The table lists the outward shift of the neighbours and maximum shift of a host atom of 12 cadmium vacancies, all calculated with MACE-MPA-0+D3(BJ) in MACE 0.3.16.

| crystal | crystal structure | defect | mean outward shift of neighbours (Å) | max. shift of a host atom (Å) |
|---|---|---|---|---|
| CdO | wurtzite | Cd vacancy, cell of 35 atoms | 0.26 | 0.829 |
| CdH2O2 | P-3m1 | Cd vacancy, cell of 29 atoms | 0.18 | 0.613 |
| Li4Cd2SiGeO8 | Pm | Cd vacancy (site 1 of 2), cell of 31 atoms | 0.14 | 0.241 |
| CdS | rock salt | Cd vacancy, cell of 31 atoms | 0.11 | 0.114 |
| MgZnCdO3 | P3m1 | Cd vacancy, cell of 23 atoms | 0.07 | 0.090 |
| Cd2I3Cl | R-3m | Cd vacancy (next to 2 Cl and 4 I), cell of 23 atoms | 0.06 | 0.314 |
| Zn2CdO3 | P3m1 | Cd vacancy (site 2 of 2), cell of 35 atoms | 0.04 | 0.268 |
| CdGeH2O4 | Pm | Cd vacancy, cell of 31 atoms | -0.11 | 0.456 |
| MgCdS2 | I-42d | Cd vacancy, cell of 31 atoms | -0.13 | 0.169 |
| MgCdTe2 | P3m1 | Cd vacancy, cell of 35 atoms | -0.25 | 0.276 |
| CdSe | zinc blende | Cd vacancy, cell of 31 atoms | -0.28 | 0.281 |
| AlInCdTe4 | I-4 | Cd vacancy, cell of 34 atoms | -0.34 | 0.355 |

In this table, the maximum shift of a host atom and the outward shift of the neighbours show no clear relation to each other. A mean maximum shift of a host atom of 0.178 Å belongs to the 3 crystals that contain magnesium, and one of 0.386 Å to all the others. The largest maximum shift of a host atom belongs to the Cd vacancy in CdO (0.829 Å) and the smallest to the Cd vacancy in MgZnCdO3 (0.090 Å).